For 7 crystals of four elements, we calculated the formation energy, density and volume per atom. The calculations used PBE and were carried out in SIESTA. The mean atomic mass is not a computed result. It follows directly from each formula.

| crystal | formation energy (eV/atom) | density (g/cm³) | mean atomic mass (u) | volume per atom (Å³) |
|---|---|---|---|---|
| Ga4In2SbAs5 (P3m1) | -0.25 | 5.10 | 84 | 27.27 |
| Al3In2Sb2P3 (Cm) | -0.29 | 4.00 | 65 | 26.87 |
| LaPb2PS6 (C2/m) | -0.71 | 5.32 | 78 | 24.24 |
| Ti2NiPtSi2 (Pmc2_1) | -0.95 | 7.91 | 68 | 14.19 |
| HfSn2Pb3O9 (P4/mmm) | -1.79 | 9.08 | 79 | 14.40 |
| K2NbBiO6 (Fm-3m) | -1.80 | 5.47 | 48 | 14.45 |
| BaHf2SnO6 (P4/mmm) | -2.97 | 8.08 | 71 | 14.58 |

Look down the table, and a pattern appears. A higher density generally goes with a lower formation energy. Compare Ga4In2SbAs5 with Al3In2Sb2P3. The density is 5.10 g/cm³ for Ga4In2SbAs5 and 4.00 g/cm³ for Al3In2Sb2P3. The formation energy is -0.25 eV/atom for Ga4In2SbAs5 and -0.29 eV/atom for Al3In2Sb2P3. So Ga4In2SbAs5 has the higher density but the higher formation energy. Of all the crystals here, HfSn2Pb3O9 has the highest density, at 9.08 g/cm³. Al3In2Sb2P3 has the lowest, at 4.00 g/cm³. The mean density comes to 7.54 g/cm³ for the 3 crystals that contain oxygen. It comes to 5.58 g/cm³ for all the others. PBE tends to overestimate volumes a little. That makes its densities slightly lower than measured ones.